I calculated the density of states near the Fermi level, volume per atom and formation energy of 11 crystals of space group I4mm that contain silicon with PBE, using SIESTA, and the table lists the results.

```
crystal    DOS within 0.2 eV of the Fermi level (states/eV per atom)  volume per atom (Å³)  formation energy (eV/atom)
W2MoSi5Ge                                                        0.1                 14.03                      -0.303
NbW2Si5Ge                                                        0.2                 14.37                      -0.320
CoIrRuSi6                                                        0.4                 14.69                      -0.361
CoPtRuSi6                                                        0.4                 14.91                      -0.361
TaNbWSi6                                                         0.2                 14.41                      -0.414
CoPt3Si4                                                         0.2                 14.03                      -0.544
Pt3IrSi4                                                         0.2                 14.65                      -0.626
ScIrSi3                                                          0.3                 16.55                      -0.631
LaRuSi3                                                          0.4                 18.38                      -0.693
LaRhSi3                                                          0.4                 18.28                      -0.820
LaIrSi3                                                          0.3                 18.39                      -0.842
```

I see a general tendency for the volume per atom to be smaller in crystals whose formation energy is higher. The volume per atom of CoIrRuSi6 is larger than that of CoPt3Si4 (14.69 Å³ against 14.03 Å³), even though CoIrRuSi6 has the higher formation energy (-0.361 eV/atom against -0.544 eV/atom). I also find the tendency broken by CoPtRuSi6 and Pt3IrSi4. The formation energy of CoPtRuSi6 is higher, -0.361 eV/atom compared with -0.626 eV/atom for Pt3IrSi4, but its volume per atom is larger, at 14.91 Å³ against 14.65 Å³. Calculations of this kind do not show whether all of these crystals can be made, and some of them exist only on paper.